Band gap and effective hole mass of sheets that contain molybdenum

Using GPAW with LDA, I obtained band gap and effective hole mass for 6 sheets that contain molybdenum. These are listed in the table. The geometries had been relaxed with PBE+D3(BJ) before I ran these calculations.

| crystal | form | band gap (eV) | hole mass (mₑ) |
|---|---|---|---|
| WMoS4 | single layer | 1.777 | 0.50 |
| WMo2Se2S4 | single layer | 1.715 | 0.55 |
| W2MoSe2S4 | 2 layers | 1.098 | 0.91 |
| MoSe2 | 2 layers | 1.065 | 1.32 |
| Mo2Se3S | 3 layers | 0.770 | 0.96 |
| Mo2TeSeS2 | 2 layers | 0.378 | 1.38 |

The largest effective hole mass in the table belongs to Mo2TeSeS2 (1.38 mₑ), the smallest to WMoS4 (0.50 mₑ). On the whole, a larger effective hole mass goes with a smaller band gap in this table. This does not hold for MoSe2 and Mo2Se3S. Although MoSe2 has the larger effective hole mass (1.32 mₑ against 0.96 mₑ), its band gap of 1.065 eV is larger than that of Mo2Se3S, 0.770 eV.